Computed minimum direct gaps of selected crystals of space group P-6m2

Listed below are the calculated minimum direct gaps of 11 crystals of space group P-6m2. The calculations were done with HSE06@PBE in GPAW 26.7.0. All structures were taken from an earlier relaxation with PBEsol. No calculation is needed for the mean atomic mass, which follows from the formula.

```
crystal,mean atomic mass (u),minimum direct gap (eV)
HfSiO4,45.10,6.38
KCaCO3F,22.60,6.23
Lu2GaInO6,63.05,4.31
AlBN2,16.45,3.68
Ba3SeS2,92.51,3.10
Tl3IBr2,149.97,2.18
KSr2AsI2,90.51,1.69
NaSr2AsI2,87.83,1.56
RbSr2AsI2,98.24,1.52
Ag3IBr2,101.72,1.39
CsSr2AsI2,106.15,1.27
```

At the two ends of the range in minimum direct gap are HfSiO4, with 6.38 eV, and CsSr2AsI2, with 1.27 eV. In most cases, a larger minimum direct gap goes together with a lower mean atomic mass. Tl3IBr2 is an exception to this trend: its minimum direct gap is larger than that of RbSr2AsI2 (2.18 eV against 1.52 eV), yet its mean atomic mass is higher (149.97 u against 98.24 u). Not all of these crystals are necessarily possible to make. Calculations like these cannot settle that, and some are known only on paper.